The data cover 8 crystals of space group P2/m that contain carbon. Their density, lattice parameter c and lattice parameter b were computed in SIESTA at the LDA level. The mean atomic mass is not a result of the calculations. It follows from the formula.

| crystal | density (g/cm³) | mean atomic mass (u) | c (Å) | b (Å) |
|---|---|---|---|---|
| NbCrC | 7.59 | 52.3 | 5.065 | 2.9617 |
| NbVC | 7.18 | 52.0 | 5.094 | 3.0169 |
| TaNbC | 11.77 | 95.3 | 5.337 | 3.0844 |
| ZrNbC | 7.28 | 65.4 | 5.447 | 3.2254 |
| TaVC2 | 10.88 | 64.0 | 7.406 | 3.0206 |
| TiTaC2 | 10.23 | 63.2 | 7.528 | 3.0762 |
| HfTaC2 | 14.13 | 95.9 | 7.763 | 3.1703 |
| ZrTaC2 | 10.66 | 74.0 | 7.820 | 3.1934 |

The highest density in the table belongs to HfTaC2, at 14.13 g/cm³. The lowest belongs to NbVC, at 7.18 g/cm³. Crystals with a higher density mostly have a higher mean atomic mass as well. This is a tendency, and exceptions occur.

TiTaC2 and ZrNbC go against this tendency. TiTaC2 has the higher density of the two (10.23 g/cm³ against 7.28 g/cm³). Yet its mean atomic mass is lower (63.2 u against 65.4 u). ZrNbC is less dense than TiTaC2. Its atoms are heavier. Each atom of ZrNbC occupies 14.923 Å³, each atom of TiTaC2 only 10.259 Å³. That difference in volume explains the density fully. In the series TiTaC2 10.23 g/cm³, ZrTaC2 10.66 g/cm³, HfTaC2 14.13 g/cm³, only one element changes, moving down its group. The density increases every time. Among the crystals, 5 contain tantalum. Their mean density is 11.53 g/cm³, against 7.35 g/cm³ for the rest.

LDA usually gives volumes slightly smaller than measured. Densities are therefore slightly too high.